The table lists the mean nearest-neighbour distance and net spin moment per atom of 11 crystals that contain iron, calculated with PBEsol in the unnamed plane-wave code.

```
crystal,structure,mean nearest-neighbour distance (Å),net moment per atom (μB)
Fe7Co,Immm,2.419,2.21
FePt,P4/mmm,2.657,1.61
Mn2Fe3,Fmmm,2.385,1.58
InFe3Rh4,Pmmm,2.564,1.57
Fe6SiGeB,P-6,2.240,1.36
ZnFe2Co4Si,P4/nmm,2.388,1.25
Fe2Ni4PdIr,Pmmm,2.488,1.17
Fe2SnPbO6,P4/mmm,2.046,0.64
Li2V2MnFeO8,C2/m,1.790,0.64
VFeNi6,Cmmm,2.462,0.59
HfCdFe2Re2,Pm,2.621,0.43
```

The mean nearest-neighbour distance does not follow the net spin moment per atom in any clear way here. The largest net spin moment per atom in the table belongs to Fe7Co, at 2.21 μB, and the smallest net spin moment per atom to HfCdFe2Re2, at 0.43 μB.